## Results for single layers: electron affinity, band gap and ionisation energy

GPAW calculations at the PBEsol level provide the electron affinity, band gap and ionisation energy listed here for 11 single layers.

| crystal | electron affinity (eV) | band gap (eV) | ionisation energy (eV) |
|---|---|---|---|
| WMo2Te6 | 3.7 | 1.2 | 4.883 |
| ScSb2Se4Br | 4.3 | 0.9 | 5.234 |
| Zr2HfS6 | 5.3 | 1.0 | 6.350 |
| CaH2O2 | 1.1 | 3.7 | 4.867 |
| TiO2 | 5.9 | 2.6 | 8.493 |
| BiSb3TeSe5 | 4.9 | 0.5 | 5.451 |
| Pt2SnTe6 | 4.4 | 0.3 | 4.676 |
| Pb2SO | 3.0 | 1.3 | 4.301 |
| Bi3SbTeSe5 | 5.0 | 0.7 | 5.693 |
| SiGeP2 | 4.1 | 1.6 | 5.739 |
| Si3C5 | 3.5 | 1.4 | 4.951 |

Ionisation energy ranges from 4.301 eV for Pb2SO to 8.493 eV for TiO2. Where the ionisation energy is higher, the electron affinity tends to be larger too.

Si3C5 and Pt2SnTe6 go against this tendency. The ionisation energy of Si3C5 is higher (4.951 eV against 4.676 eV), but its electron affinity is smaller (3.5 eV against 4.4 eV). Another such case involves SiGeP2 and BiSb3TeSe5. Although the ionisation energy of SiGeP2 (5.739 eV) is higher than that of BiSb3TeSe5 (5.451 eV), the electron affinity of SiGeP2 is smaller, at 4.1 eV compared with 4.9 eV. A similar ionisation energy does not imply a similar electron affinity: CaH2O2 and Si3C5 have 4.867 eV and 4.951 eV, but 1.1 eV and 3.5 eV.